The values of density and volume per atom shown here for 12 crystals of space group P4/mbm were obtained from calculations with SevenNet-0, run in SevenNet.

```
crystal    density (g/cm³)  volume per atom (Å³)
NaNbO3               4.367                12.464
Nb3B2                7.747                12.876
Sr2ZrRuO6            5.721                13.455
LiTaO3               6.747                11.610
V3B2                 5.828                 9.940
Sr2RuSnO6            6.184                13.185
Ta3B2               14.702                12.751
Mn2Ga5               7.299                14.901
Gd2MgGe2             6.931                23.196
Sr2NbRuO6            5.907                13.079
Th3Si2               9.756                25.610
Mo3B2                8.890                11.560
```

- Among these crystals, Th3Si2 has the largest volume per atom, 25.610 Å³, and V3B2 has the smallest, 9.940 Å³.
- Sorting the crystals by density does not bring any clear order into their volumes per atom.
- To obtain the density in g/cm³, the mean atomic mass in u is divided by the volume per atom in Å³, and the result is multiplied by 1.6605.
- The mean volume per atom is 11.782 Å³ for the 4 crystals that contain boron and 15.938 Å³ for all other entries.